**Crystals that contain tantalum: formation energy and volume per atom**

The table lists the formation energy and volume per atom of 10 crystals that contain tantalum, calculated with SevenNet-l3i5 in SevenNet. The formula alone sets the mean atomic mass, so this column is not a calculated result.

| crystal | structure | formation energy (eV/atom) | volume per atom (Å³) | mean atomic mass (u) |
|---|---|---|---|---|
| Li2TaSbO6 | R-3 | −2.1799 | 10.9 | 41.26 |
| TaAlO4 | P-4m2 | −2.6846 | 10.1 | 45.32 |
| KTaO3 | R-3 | −2.6565 | 15.7 | 53.61 |
| LaTaO4 | P2_1/c | −3.1601 | 14.5 | 63.98 |
| TaGaC2 | P6_3mc | 0.2101 | 13.3 | 68.67 |
| ZrHfTaNb2N5 | Imm2 | −1.2764 | 11.4 | 70.65 |
| TiTa | Cmmm | 0.0193 | 17.6 | 114.41 |
| LaCeTa2S2 | P4mm | −0.7507 | 24.0 | 117.51 |
| TaIr2MoSi2 | Pmc2_1 | −0.7106 | 14.7 | 119.58 |
| Ta2Ni | I4/mcm | −0.2512 | 15.7 | 140.20 |

- LaCeTa2S2 tops the table in volume per atom with 24.0 Å³. TaAlO4 sits at the bottom with 10.1 Å³.
- The volume per atom and the mean atomic mass mostly increase together across the table.
- Compare KTaO3 and ZrHfTaNb2N5. The volume per atom of KTaO3 is larger, 15.7 Å³ against 11.4 Å³, yet its mean atomic mass of 53.61 u is lower than the 70.65 u of ZrHfTaNb2N5.
- With a volume per atom of 14.5 Å³ for LaTaO4 and 14.7 Å³ for TaIr2MoSi2, the two match closely, yet their mean atomic masses differ clearly: 63.98 u against 119.58 u.